## Computed effective hole mass and minimum direct gap across crystals of three elements

The table lists the effective hole mass and minimum direct gap of 6 crystals of three elements, calculated with WC in GPAW 26.7.0. The geometries used here were relaxed with LDA in an earlier step.

| crystal | structure | hole mass (mₑ) | minimum direct gap (eV) |
|---|---|---|---|
| Li2SO3 | Cc | 2.0 | 4.86 |
| Si2CO6 | C2 | 2.6 | 6.62 |
| Si3GeO8 | C2 | 2.3 | 5.02 |
| TiGe3C4 | P3m1 | 0.5 | 1.47 |
| Zn2TeSe | P3m1 | 0.2 | 0.52 |
| Ta3VO10 | Pm | 2.4 | 1.68 |

At 6.62 eV, the minimum direct gap of Si2CO6 is the largest in the set, and at 0.52 eV, that of Zn2TeSe is the smallest. In most pairs, the crystal with the larger effective hole mass also has the larger minimum direct gap. Compare Ta3VO10 with Li2SO3: the effective hole mass is 2.4 mₑ against 2.0 mₑ, while the minimum direct gap is 1.68 eV against 4.86 eV, so Ta3VO10 has the smaller minimum direct gap despite the larger effective hole mass.